## Crystals that contain titanium: density, formation energy and mean nearest-neighbour distance

Calculated values (RPBE, SIESTA) of the density, formation energy and mean nearest-neighbour distance are tabulated for 14 crystals that contain titanium.

```
crystal,structure,density (g/cm³),formation energy (eV/atom),mean nearest-neighbour distance (Å)
TiAl2,P-3m1,3.33,-0.156,2.8605
Zr3Ti2Si3,P6_3/mcm,5.24,-0.852,2.7216
ZrTi3Si4,Pm,4.50,-0.777,2.5330
Ti3NbSi8,Pmm2,4.32,-0.489,2.5269
Ti3TaSi8,Pmm2,5.15,-0.456,2.5266
Ti3VSi8,Pmm2,4.05,-0.455,2.5089
HfTiC2,P4/mmm,8.88,-0.886,2.2653
Ba3Ti2NbO9,Cmmm,6.00,-2.990,2.2003
TiMoN2,P6_3/mmc,7.06,-0.972,2.1696
Ti2VMo2N5,I4mm,6.86,-1.001,2.1112
Sr2ZrTiO6,Pmm2,4.85,-3.123,2.1052
ZrTiSn2O6,Amm2,5.11,-2.272,2.0150
HfTiV2O8,P2,5.14,-2.647,1.9331
Ti3GeO8,P3,2.12,-2.593,1.8060
```

Of all entries, the mean nearest-neighbour distance is largest for TiAl2, at 2.8605 Å, and smallest for Ti3GeO8, at 1.8060 Å. As a rule, the mean nearest-neighbour distance rises with the formation energy in this table. Against the tendency, the mean nearest-neighbour distance of Ti3VSi8 is smaller than that of Zr3Ti2Si3 (2.5089 Å against 2.7216 Å), although Ti3VSi8 has the higher formation energy (-0.455 eV/atom against -0.852 eV/atom). In the series Ti3VSi8 2.5089 Å, Ti3NbSi8 2.5269 Å, Ti3TaSi8 2.5266 Å, one element is replaced by the next one down its group, but the mean nearest-neighbour distance does not change in one direction throughout.